The table below lists the Fermi velocity and density of states near the Fermi level of 9 crystals that contain silicon, calculated with rSCAN in Quantum ESPRESSO. The structures used here come from an earlier relaxation with PBE, not with the method used for these values. The mean atomic mass column does not come from the calculations but from the chemical formula.

```
crystal             mean Fermi velocity (×10⁵ m/s)  mean atomic mass (u)  DOS within 0.2 eV of the Fermi level (states/eV per atom)
SiC (WC type)                                11.48                    20                                                      0.265
CoSi (CsCl type)                              4.62                    44                                                      0.273
ZrSi (Cmmm)                                   4.69                    60                                                      0.410
TaSi (Cmmm)                                   8.33                   105                                                      0.414
HfSi (Cmmm)                                   5.11                   103                                                      0.437
CoSi (zinc blende)                            6.15                    44                                                      0.469
VSi (Cmmm)                                    4.89                    40                                                      0.645
CoSi (rock salt)                              4.71                    44                                                      0.685
WSi2 (fluorite)                               4.94                    80                                                      0.740
```

SiC has the highest Fermi velocity in the table, 11.48 ×10⁵ m/s, and CoSi (CsCl type) the lowest, 4.62 ×10⁵ m/s. Knowing the density of states near the Fermi level of one of these crystals doesn't tell you much about its Fermi velocity. The density of states near the Fermi level is almost the same for ZrSi and TaSi, 0.410 states/eV per atom and 0.414 states/eV per atom, while the Fermi velocity differs clearly, 4.69 ×10⁵ m/s against 8.33 ×10⁵ m/s.